**Outward shift of the neighbours, maximum shift of a host atom, gap between filled and empty levels and defect formation energy of point defects in crystals that contain sulfur**

For 8 point defects in crystals that contain sulfur, the table gives the outward shift of the neighbours, maximum shift of a host atom, gap between filled and empty levels and defect formation energy as obtained from r2SCAN calculations carried out with the unnamed code.

| crystal | crystal structure | defect | mean outward shift of neighbours (Å) | max. shift of a host atom (Å) | gap between filled and empty levels (eV) | defect formation energy (eV) |
|---|---|---|---|---|---|---|
| MgZn4Se4S | R3m | Se vacancy (site 1 of 4), cell of 29 atoms | −0.345 | 0.40 | 1.76 | 4.0 |
| Cd5HgSe5S | R3 | Se vacancy (site 3 of 3), cell of 23 atoms | −0.278 | 1.36 | 0.90 | 2.4 |
| Rb4Ni3Pd3S8 | C2 | Ni-on-Pd antisite (site 3 of 3), cell of 36 atoms | −0.133 | 0.14 | 1.15 | −0.1 |
| Ga2In2Te5S | Cm | In vacancy (next to 1 S and 3 Te), cell of 29 atoms | −0.085 | 1.06 | 0.00 | 1.9 |
| La4MgS6O | P6_3mc | S vacancy (3-fold site), cell of 23 atoms | −0.016 | 0.15 | 0.57 | 4.6 |
| Sn2SeS3 | – | Se-on-S antisite (site 1 of 3), sheet, cell of 36 atoms | 0.006 | 0.03 | 1.28 | 0.2 |
| Mg2SeS | R3m | Se-on-S antisite (site 2 of 2), cell of 32 atoms | 0.081 | 0.11 | 3.49 | 0.4 |
| Zn3Hg2SeS4 | R3m | Se-on-S antisite (next to 1 Hg and 3 Zn), cell of 30 atoms | 0.087 | 0.12 | 0.71 | 0.1 |

As a rule, though not always, a crystal with a larger maximum shift of a host atom has a smaller outward shift of the neighbours. The Se-on-S antisite in Zn3Hg2SeS4 and the Se-on-S antisite in Sn2SeS3 go against this trend. The Se-on-S antisite in Zn3Hg2SeS4 has the larger maximum shift of a host atom of the two (0.12 Å against 0.03 Å), yet its outward shift of the neighbours, 0.087 Å, is larger than that of the Se-on-S antisite in Sn2SeS3, 0.006 Å. Of the crystals listed, the Se-on-S antisite in Zn3Hg2SeS4 has the largest outward shift of the neighbours, 0.087 Å, and the Se vacancy in MgZn4Se4S the smallest, −0.345 Å.

The defect energies refer to atoms exchanged with the pure elements, and the defects themselves are neutral.